**Table of outward shift of the neighbours and maximum gap near the Fermi level: point defects in crystals that contain aluminium**

Below are outward shift of the neighbours and maximum gap near the Fermi level of 10 point defects in crystals that contain aluminium, all computed with PBEsol in VASP.

```
crystal,crystal structure,defect,mean outward shift of neighbours (Å),max. gap near the Fermi level (eV)
Al3In2As5,R3m,"As vacancy (site 4 of 5), cell of 29 atoms",-0.308,0.41
GaAlAs2,Cm,"As vacancy (site 1 of 8), cell of 31 atoms",-0.182,0.21
AlGa3O6,Cm,"Al-on-Ga antisite (site 1 of 3), cell of 30 atoms",-0.058,2.72
LiAlBr4,Cmmm,"Li vacancy, cell of 47 atoms",-0.052,2.49
Al4GaN5,R-3m,"Ga-on-Al antisite (site 2 of 2), cell of 40 atoms",0.034,2.64
AlGaIn2O6,P-6m2,"O vacancy (next to 3 Al), cell of 29 atoms",0.037,0.81
Sc3Al2InN6,C2,"Sc-on-Al antisite (site 2 of 2), cell of 36 atoms",0.075,1.12
AlGaO3,R-3,"Ga vacancy, cell of 39 atoms",0.133,3.90
Al2AsP,R3m,"Al-on-P antisite, +1% biaxial strain in the (0001) plane, cell of 64 atoms",0.145,0.37
Al2SnPbO6,R3,"Al vacancy (site 2 of 2), cell of 39 atoms",0.196,0.92
```

The largest maximum gap near the Fermi level belongs to the Ga vacancy in AlGaO3 (3.90 eV), the smallest to the As vacancy in GaAlAs2 (0.21 eV). Outward shift of the neighbours and maximum gap near the Fermi level are not clearly related in these data. The 3 crystals that contain arsenic have a mean maximum gap near the Fermi level of 0.33 eV. The others average 2.09 eV.